## Density and mean nearest-neighbour distance for a set of crystals that contain tungsten

The table lists the density and mean nearest-neighbour distance of 10 crystals that contain tungsten, calculated with SevenNet-0+D3(BJ) in SevenNet 0.13.0. The mean atomic mass needs no calculation beyond the formula.

```
crystal  structure  density (g/cm³)  mean nearest-neighbour distance (Å)  mean atomic mass (u)
ZrCuWO6     P4_2nm              6.7                                 1.98                    48
BaWS4       I4_1/a              4.5                                 2.36                    75
WMoS4        P-3m1              6.6                                 2.41                    68
W3MoS8       P-6m2              7.2                                 2.41                    75
WS2       P6_3/mmc              7.9                                 2.41                    83
WSeS          C2/m              8.7                                 2.44                    98
WSeS         P-3m1              8.7                                 2.45                    98
W2Se3S          Cm              9.0                                 2.47                   106
WMoSe4          Pm              8.2                                 2.53                    99
WSe2      P6_3/mmc              9.4                                 2.54                   114
```

At 2.54 Å, the mean nearest-neighbour distance of WSe2 is the largest in the table. At 1.98 Å, that of ZrCuWO6 is the smallest. A larger mean nearest-neighbour distance tends to go with a higher mean atomic mass. WMoS4 and BaWS4 run against this: WMoS4 has the larger mean nearest-neighbour distance (2.41 Å against 2.36 Å), yet its mean atomic mass is lower (68 u against 75 u).